For this numerical experiment the maximum atomic spin moment and formation energy of 9 crystals of space group Pnnm were calculated with PBE, using VASP 6.6.1, and the results are collected in the following table. The mean atomic mass listed for each crystal follows from its formula alone and does not come from the calculations.

```
crystal     max. spin moment of an atom (μB)  formation energy (eV/atom)  mean atomic mass (u)
LaCr4Si2                                0.00                      -0.238                 57.58
CrW2B2                                  0.00                      -0.370                 88.26
KSr2Ni8Sn3                              0.00                      -0.141                 74.29
Ag3Ir                                   0.52                       0.292                128.96
TiCrP4                                  1.09                      -0.492                 37.29
V2Al3Cd10                               2.13                       0.208                 87.13
CrSb2                                   2.88                       0.097                 98.51
Mn2IrSi2                                2.98                      -0.249                 71.65
Ca2MnGe3                                3.49                      -0.418                 58.83
```

The formation energy of Ag3Ir, 0.292 eV/atom, is the highest in the set, whereas that of TiCrP4, -0.492 eV/atom, is the lowest. On the whole, the mean atomic mass is higher where the formation energy is higher, even if not every pair of crystals follows this pattern. An exception to the trend appears when LaCr4Si2 is compared with CrW2B2. The formation energy of LaCr4Si2, -0.238 eV/atom, is higher than that of CrW2B2, -0.370 eV/atom, and still its mean atomic mass is lower, 57.58 u against 88.26 u.